Formation energy, volume per atom, band gap and effective hole mass of crystals that contain scandium

Listed are 11 crystals that contain scandium with their formation energy, volume per atom, band gap and effective hole mass, as calculated with PBEsol in VASP 6.6.1.

\begin{tabular}{lrrrr}
\hline
crystal & formation energy (eV/atom) & volume per atom (Å³) & band gap (eV) & hole mass (mₑ) \\
\hline
Sc2AlGaN4 (I-4) & -1.32 & 12.51 & 2.70 & 2.64 \\
BaSc2HfO6 (Pmc2\_1) & -3.41 & 12.48 & 3.48 & 1.52 \\
YSc3Al2N6 (Pmm2) & -1.66 & 10.89 & 0.39 & 0.39 \\
Sc2Al3InN6 (P-3m1) & -1.28 & 9.98 & 1.12 & 0.64 \\
ScN (P6\_3/mmc) & -1.95 & 13.20 & 0.31 & 0.33 \\
Sc5Al3N8 (R-3m) & -1.76 & 10.12 & 0.33 & 0.45 \\
YScTa2O8 (C2) & -3.29 & 11.50 & 3.75 & 2.01 \\
ScGa2InS6 (R3) & -0.88 & 19.62 & 1.21 & 0.85 \\
LaScSe3 (P3m1) & -1.70 & 25.48 & 1.33 & 0.49 \\
ScCuTe2 (I-42d) & -0.56 & 29.45 & 0.96 & 1.60 \\
Sc5GaInN7 (Cm) & -1.46 & 11.17 & 0.68 & 0.63 \\
\hline
\end{tabular}

Crystals with a larger band gap generally have a larger effective hole mass. Although the band gap of LaScSe3 is larger than that of ScCuTe2 (1.33 eV against 0.96 eV), its effective hole mass is smaller (0.49 mₑ against 1.60 mₑ).

Averaged over the 6 crystals that contain nitrogen, the band gap is 0.92 eV, compared with 2.15 eV for the rest. Among these crystals the band gap is largest for YScTa2O8 (3.75 eV) and smallest for ScN (0.31 eV).

Measured band gaps are usually larger than those obtained with PBEsol.